For 10 crystals that contain hafnium we calculated the volume per atom and band gap with WC, using GPAW. The results are collected in the table below.

| crystal | volume per atom (Å³) | band gap (eV) |
|---|---|---|
| Li2HfF6 (P-31m) | 11.20 | 7.51 |
| HfO2 (I4_1/amd) | 14.01 | 4.32 |
| HfO2 (fluorite) | 10.72 | 3.69 |
| BaSrHfTiO6 (F-43m) | 13.18 | 2.47 |
| HfSn3O8 (P-4m2) | 11.27 | 1.39 |
| Hf4Al2CN (P-3m1) | 15.94 | 0.00 |
| Hf2Au (I4/mmm) | 19.99 | 0.00 |
| HfOs (CsCl type) | 16.87 | 0.00 |
| HfPd2 (I4/mmm) | 16.61 | 0.00 |
| HfRu (CsCl type) | 16.64 | 0.00 |

- Values of the volume per atom range from 10.72 Å³ for HfO2 (fluorite) to 19.99 Å³ for Hf2Au.
- Broadly speaking, the volume per atom and the band gap move in opposite directions: where the former is larger, the latter is usually smaller.
- HfO2 (I4_1/amd) and HfSn3O8 depart from this pattern: with 14.01 Å³ against 11.27 Å³, HfO2 (I4_1/amd) has the larger volume per atom, yet its band gap of 4.32 eV is larger than the 1.39 eV found for HfSn3O8.
- Separating the table into the 4 crystals that contain oxygen and the others gives mean volumes per atom of 12.29 Å³ and 16.21 Å³ respectively.